For 7 crystals that contain oxygen, the elastic constant C12, Debye temperature and maximum atomic spin moment were calculated with r2SCAN in the unnamed code. The results are listed in the table below. The mean atomic mass is obtained from the formula alone and is not an outcome of the calculations.

```json
[
  {"crystal": "Ba2InOsO6", "structure": "Fm-3m", "C12 (GPa)": 98.8, "elastic Debye temperature (K)": 451.76, "max. spin moment of an atom (μB)": 1.37, "mean atomic mass (u)": 67.57},
  {"crystal": "Ba2AlRuO6", "structure": "Fm-3m", "C12 (GPa)": 128.6, "elastic Debye temperature (K)": 560.10, "max. spin moment of an atom (μB)": 1.69, "mean atomic mass (u)": 49.87},
  {"crystal": "SrMnSO6", "structure": "P312", "C12 (GPa)": 117.4, "elastic Debye temperature (K)": 573.35, "max. spin moment of an atom (μB)": 2.59, "mean atomic mass (u)": 30.07},
  {"crystal": "SrMnTeO6", "structure": "P312", "C12 (GPa)": 105.9, "elastic Debye temperature (K)": 456.54, "max. spin moment of an atom (μB)": 2.64, "mean atomic mass (u)": 40.68},
  {"crystal": "CaLa2MnO6", "structure": "R-3", "C12 (GPa)": 97.5, "elastic Debye temperature (K)": 427.30, "max. spin moment of an atom (μB)": 2.64, "mean atomic mass (u)": 46.88},
  {"crystal": "SrMnWO6", "structure": "P312", "C12 (GPa)": 111.0, "elastic Debye temperature (K)": 409.13, "max. spin moment of an atom (μB)": 2.65, "mean atomic mass (u)": 46.93},
  {"crystal": "Ba2Fe2Se2OF2", "structure": "I4/mmm", "C12 (GPa)": 67.5, "elastic Debye temperature (K)": 309.52, "max. spin moment of an atom (μB)": 3.47, "mean atomic mass (u)": 66.48}
]
```

In most of the table, where the elastic constant C12 is higher, the Debye temperature is higher as well. The tendency does not hold for SrMnWO6 and Ba2InOsO6. The elastic constant C12 of SrMnWO6, 111.0 GPa, is higher than that of Ba2InOsO6, 98.8 GPa, but its Debye temperature, 409.13 K, is lower than the 451.76 K of Ba2InOsO6. Of the crystals listed, Ba2AlRuO6 has the highest elastic constant C12, 128.6 GPa, and Ba2Fe2Se2OF2 has the lowest, 67.5 GPa.